**Point defects in crystals that contain lithium: outward shift of the neighbours, maximum shift of a host atom and defect formation energy**

Calculated quantities: outward shift of the neighbours, maximum shift of a host atom and defect formation energy. Set: 6 point defects in crystals that contain lithium. Method: PBE+D3(BJ). Program: CP2K.

| crystal | crystal structure | defect | mean outward shift of neighbours (Å) | max. shift of a host atom (Å) | defect formation energy (eV) |
|---|---|---|---|---|---|
| LiHO | – | Li vacancy, sheet, cell of 23 atoms | -0.1 | 1.41 | 4.730 |
| Li2CdSiO4 | C2/m | O vacancy (5-fold site), −2.4% biaxial strain in the (001) plane, cell of 23 atoms | 0.1 | 0.79 | 5.337 |
| Na2Li2TeSe | R3m | Te vacancy, cell of 23 atoms | -0.1 | 0.65 | 3.018 |
| Li6BrCl5 | P2/m | Li vacancy (site 4 of 4), cell of 23 atoms | 0.1 | 0.22 | 4.790 |
| LiSbTe2 | R-3m | Sb-on-Te antisite, −1% biaxial strain in the (0001) plane, cell of 28 atoms | 0.0 | 0.12 | 0.930 |
| Li2CdAu | Heusler | Cd-on-Au antisite, cell of 32 atoms | 0.1 | 0.06 | 0.971 |

On the whole, defect formation energy follows maximum shift of a host atom. Entries with a larger maximum shift of a host atom mostly show a higher defect formation energy. The tendency does not hold for the Li vacancy in LiHO compared with the O vacancy in Li2CdSiO4. Although the maximum shift of a host atom of the Li vacancy in LiHO is larger (1.41 Å against 0.79 Å), its defect formation energy, 4.730 eV, is lower than the 5.337 eV of the O vacancy in Li2CdSiO4. Maximum shift of a host atom ranges from 0.06 Å for the Cd-on-Au antisite in Li2CdAu to 1.41 Å for the Li vacancy in LiHO. The defects carry no charge, and the pure elements serve as the reservoirs for exchanged atoms.